The values in the table are not measured but calculated: longitudinal speed of sound, Debye temperature and density for 10 crystals that contain iron, obtained with PET-OMat-S in UPET.

| crystal | structure | longitudinal speed of sound (km/s) | elastic Debye temperature (K) | density (g/cm³) |
|---|---|---|---|---|
| MnFePdPt | Pmm2 | 4.60 | 333.07 | 11.87 |
| FeCoPt2 | Pmm2 | 3.85 | 357.25 | 15.70 |
| Fe2NiPd5 | I4/mmm | 4.84 | 360.84 | 10.34 |
| FePdSiGe | P2_1 | 4.93 | 363.91 | 8.12 |
| Fe7Ni | Pmmm | 5.39 | 435.40 | 8.11 |
| FeCo3 | Cu3Au type | 5.71 | 441.52 | 8.73 |
| MnFeCo3Ni3 | P-4m2 | 5.65 | 456.48 | 8.67 |
| TiVMnFe | P4mm | 6.81 | 528.79 | 7.03 |
| FeCo2NiB2 | Fmm2 | 6.92 | 580.13 | 8.00 |
| Fe2CoNiB4 | Pm | 7.85 | 712.71 | 7.17 |

If we order the crystals by Debye temperature, the density mostly falls along the list. Not every pair follows this. Although FeCo3 has a higher Debye temperature than FePdSiGe (441.52 K against 363.91 K), its density is higher (8.73 g/cm³ against 8.12 g/cm³). Compare FeCoPt2 with FePdSiGe. Their Debye temperatures are almost equal, 357.25 K and 363.91 K, while their densities differ clearly: 15.70 g/cm³ against 8.12 g/cm³.